## Crystals of space group Cm: density of states near the Fermi level, formation energy, density and mean nearest-neighbour distance

Calculations with r2SCAN in VASP gave the density of states near the Fermi level, formation energy, density and mean nearest-neighbour distance of 11 crystals of space group Cm. The table shows the results.

```
crystal    DOS within 0.2 eV of the Fermi level (states/eV per atom)  formation energy (eV/atom)  density (g/cm³)  mean nearest-neighbour distance (Å)
Si3GeSn2                                                         0.1                        0.12             4.40                                2.453
TiAl4Co2                                                         0.6                       -0.32             4.89                                2.497
GeSn7                                                            0.1                        0.04             5.57                                2.754
FeRuSb2O6                                                        0.2                       -1.24             6.17                                1.985
Si2GePb5                                                         0.2                        0.33             7.27                                2.734
WMoSbP3                                                          0.2                       -0.24             8.33                                2.383
TaVN2                                                            0.4                       -0.95             9.13                                1.920
TaNb2N3                                                          0.1                       -1.37            10.43                                2.223
Ta3Ge3SnC                                                        0.3                        0.06            11.45                                2.302
W4MoC5                                                           0.1                       -0.22            14.17                                2.199
HfWN                                                             0.3                       -0.89            15.49                                2.123
```

There is a trend between the mean nearest-neighbour distance and the formation energy. Crystals with a larger mean nearest-neighbour distance mostly show a higher formation energy. TiAl4Co2 and Ta3Ge3SnC go against this trend. TiAl4Co2 has the larger mean nearest-neighbour distance of the two, 2.497 Å against 2.302 Å. Yet its formation energy is lower: -0.32 eV/atom against 0.06 eV/atom. Of all crystals here, GeSn7 has the largest mean nearest-neighbour distance, with 2.754 Å. At the other end is TaVN2, with 1.920 Å. The mean nearest-neighbour distance of TaNb2N3 (2.223 Å) is close to that of W4MoC5 (2.199 Å). The formation energy is not. It is -1.37 eV/atom for TaNb2N3 and -0.22 eV/atom for W4MoC5.